The table below lists the distance to the site's neighbours and change in volume per atom of 6 point defects in crystals that contain platinum. All values were calculated with PET-MAD-S 1.6 in UPET.

| crystal | crystal structure | defect | mean distance to neighbours (Å) | change in volume (%) |
|---|---|---|---|---|
| CaPt2 | cubic Laves | Na-doped, cell of 24 atoms | 3.20 | −0.579 |
| In7Pt3 | Im-3m | 3.57% Ga | 2.84 | −0.729 |
| GaPt6Sn | P4/mmm | As-doped, cell of 32 atoms | 2.82 | 0.134 |
| PtSi | Pnma | 6.25% Al | 2.64 | 0.081 |
| NiPtAs4 | P2_1/c | Ge-doped, cell of 24 atoms | 2.47 | −0.068 |
| NaPt3B | P6/mmm | 16.7% Se | 2.36 | 4.720 |

The distance to the site's neighbours spans a range from 2.36 Å for NaPt3B with 16.7% Se up to 3.20 Å for Na-doped CaPt2. These are the smallest and largest values in the table. Comparing any two crystals in the table, the one with the larger distance to the site's neighbours will usually have the smaller change in volume per atom. This is a general pattern rather than a rule without exceptions. One exception is given by As-doped GaPt6Sn and Ge-doped NiPtAs4, with values of distance to the site's neighbours of 2.82 Å and 2.47 Å and values of change in volume per atom of 0.134 % and −0.068 %. Here the crystal with the larger distance to the site's neighbours, As-doped GaPt6Sn, has the larger change in volume per atom.